**Calculated change in volume per atom and distance to the site's neighbours for point defects in crystals that contain oxygen**

For 9 point defects in crystals that contain oxygen we calculated the change in volume per atom and distance to the site's neighbours with PET-OMat-S in UPET 0.3.1, and the table collects the results.

```
crystal	crystal structure	defect	change in volume (%)	mean distance to neighbours (Å)
TiGeO4	Cmmm	V-doped, cell of 24 atoms	-0.5	1.9635
GaAgO2	R-3m	7.69% Hg	0.5	2.1382
Ta2O5	Cmmm	10% N	0.9	2.0922
Zr4HfO10	I4/m	V-doped, cell of 60 atoms	-0.3	2.1890
NaScO2	R-3m	14.3% Hf, +4.5% biaxial strain in the (0001) plane	0.8	2.1388
Zn5CdO6	Pmm2	Cu-doped, cell of 24 atoms	-0.5	1.9981
MgZnO2	Pm	F-doped, cell of 24 atoms	4.1	2.2863
Nb2O5	C2/c	Ge-doped, cell of 28 atoms	5.0	2.3340
Mg2SnO4	spinel	V-doped, cell of 28 atoms	-1.5	1.8661
```

The change in volume per atom spans from -1.5 % for V-doped Mg2SnO4 up to 5.0 % for Ge-doped Nb2O5. As a rough pattern, crystals with a larger change in volume per atom also tend to have a larger distance to the site's neighbours, though not every pair follows it. Ta2O5 with 10% N and V-doped Zr4HfO10 go against the trend. Ta2O5 with 10% N has the larger change in volume per atom of the two (0.9 % versus -0.3 %), but its distance to the site's neighbours of 2.0922 Å is smaller than the 2.1890 Å we get for V-doped Zr4HfO10.